**Results for crystals of space group P-62m that contain silicon: formation energy and lattice parameter a**

The formation energy and lattice parameter a of 10 crystals of space group P-62m that contain silicon were obtained from PBE calculations performed with Quantum ESPRESSO and are collected in the table. The column for the mean atomic mass is given by the formula and does not depend on the calculations.

```
crystal     formation energy (eV/atom)   a (Å)  mean atomic mass (u)
Ga6Si2B                          0.333  6.9699                 53.92
Au6Si2B                          0.263  7.9851                138.76
Li6Si2B                          0.049  7.3537                 12.07
RuWSi                           -0.223  6.1772                104.33
NbWSi                           -0.444  6.9537                101.61
NbReSi                          -0.509  6.8691                102.40
PdIrSi                          -0.531  6.3163                108.91
Pd2Si                           -0.681  6.5464                 80.31
ZrHfRe2Si2                      -0.770  6.9784                116.38
Sc10Si3Ge3                      -0.807  7.9253                 46.98
```

The largest lattice parameter a in the table is found for Au6Si2B (7.9851 Å), and the smallest for RuWSi (6.1772 Å). For the crystals listed, the lattice parameter a does not follow the mean atomic mass in any evident way. Averaged over the 3 crystals that contain boron, the lattice parameter a is 7.4362 Å. For the remaining crystals, the average is 6.8238 Å.